## Effective electron mass and band gap for a set of crystals that contain lithium

The following table gives calculated values for 9 crystals that contain lithium: the effective electron mass and band gap, obtained with PBE in Elk.

```
crystal	structure	electron mass (mₑ)	band gap (eV)
LiAlO2	R-3m	0.50	6.2
Na3LiBr2Cl2	Cmm2	0.45	4.3
CsLiI2	P-3m1	0.36	3.5
NaLiSe	half-Heusler	0.26	2.5
LiInS2	I-42d	0.31	2.2
LiZnP	half-Heusler	0.32	1.3
NaLiS2	P6_3/mmc	0.39	0.9
Li3Sb	Fm-3m	0.36	0.7
Li2Be2GeS	P4mm	0.56	0.5
```

Comparing the effective electron mass with the band gap, no clear pattern appears in these data. Among the crystals, 3 contain sulfur. Their mean band gap is 1.2 eV, while the other crystals have a mean of 3.1 eV.